We calculate the electron affinity, band gap and ionisation energy of 7 films that contain selenium. We use BLYP and run the calculations in SIESTA 5.4.2. The table below shows the results. We take the structures as relaxed with PBE.

| crystal | crystal structure | film | electron affinity (eV) | band gap (eV) | ionisation energy (eV) |
|---|---|---|---|---|---|
| Sc2GeTe3Se(010) | Imm2 | 8.8 Å | 3.7 | 0.52 | 4.233 |
| Pb4TeSeS2(11-20) | R3m | 8.8 Å | 3.1 | 1.27 | 4.348 |
| Pb6SeS5(110) | P2/m | 11.1 Å | 3.6 | 0.90 | 4.495 |
| CdPbSeS(11-20) | R3m | 10.6 Å | 3.3 | 1.68 | 4.941 |
| ScSnSe2I(100) | I-4m2 | 9.0 Å | 4.0 | 1.36 | 5.312 |
| Cd2HgSeS2(11-20) | P3m1 | 4.3 Å | 3.5 | 1.92 | 5.394 |
| MgZn4Se4S(11-20) | R3m | 6.1 Å | 3.1 | 2.38 | 5.480 |

The band gap of MgZn4Se4S(11-20) is 2.38 eV. This is the largest value here. The smallest value belongs to Sc2GeTe3Se(010), at 0.52 eV. The ionisation energy and the band gap tend to rise together. A higher ionisation energy usually goes with a larger band gap. An exception is Pb6SeS5(110) against Pb4TeSeS2(11-20): Pb6SeS5(110) has the higher ionisation energy of the two (4.495 eV against 4.348 eV), yet its band gap of 0.90 eV is smaller than that of Pb4TeSeS2(11-20) (1.27 eV).